This table gives calculated values of the phonon-limited hole mobility at 300 K, c-axis phonon-limited electron mobility at 300 K and transverse speed of sound for 6 crystals that contain nitrogen. The calculations used PBEsol as implemented in Quantum ESPRESSO 7.5. Mobilities combine HSE06 bands (VASP) with GGA electron–phonon couplings (Quantum ESPRESSO).

```
crystal,structure,hole mobility at 300 K (cm²/(V s)),c-axis phonon-limited electron mobility at 300 K (cm²/(V s)),transverse speed of sound (km/s)
YScAl2N4,R-3m,279,382.7,5.15
CdGeN2,R-3m,73,1015.8,3.20
Sc2AlN3,I4/mmm,257,75.2,6.27
BN,wurtzite,489,2895.8,10.54
Sc2InN3,I-4m2,62,460.6,3.11
Y2AlN3,P-3m1,247,449.9,4.18
```

The transverse speed of sound generally follows the phonon-limited hole mobility at 300 K. A higher phonon-limited hole mobility at 300 K usually comes with a higher transverse speed of sound, though not in every case. The trend does not hold everywhere. Compared with Sc2AlN3, YScAl2N4 has a higher phonon-limited hole mobility at 300 K (279 cm²/(V s) against 257 cm²/(V s)), but its transverse speed of sound is lower (5.15 km/s against 6.27 km/s). Among these crystals, the transverse speed of sound is highest for BN and lowest for Sc2InN3, at 10.54 km/s and 3.11 km/s respectively.